Crystals that contain tellurium, computed density, formation energy and volume per atom

The table holds calculated density, formation energy and volume per atom of 8 crystals that contain tellurium. Method: PET-OMat-S. Program: UPET.

| crystal | structure | density (g/cm³) | formation energy (eV/atom) | volume per atom (Å³) |
|---|---|---|---|---|
| GeSb2Te4 | R-3m | 6.54 | 0.01 | 30.0 |
| TlFe3Te3 | P6_3/m | 7.39 | −0.14 | 24.2 |
| Co5CuTe8 | F-43m | 7.59 | −0.15 | 21.6 |
| Ge2PbTe3 | Immm | 6.78 | −0.16 | 30.0 |
| Cd6Te5Se | P31m | 5.47 | −0.48 | 35.2 |
| Mg3Cd3Te5Se | Cm | 4.58 | −0.72 | 34.0 |
| RbK3Na4Te4 | P-43m | 2.71 | −0.94 | 41.1 |
| SmTe | rock salt | 7.45 | −1.40 | 31.0 |

Where the volume per atom is larger, the density is mostly lower. SmTe and GeSb2Te4 break the trend. The volume per atom is larger for SmTe (31.0 Å³) than for GeSb2Te4 (30.0 Å³). The density is higher for SmTe (7.45 g/cm³) than for GeSb2Te4 (6.54 g/cm³). Why is SmTe denser than GeSb2Te4, with a larger volume per atom? Its mean atomic mass is higher, 139 u against 118 u. Since density is mean atomic mass over volume per atom, this fully explains it.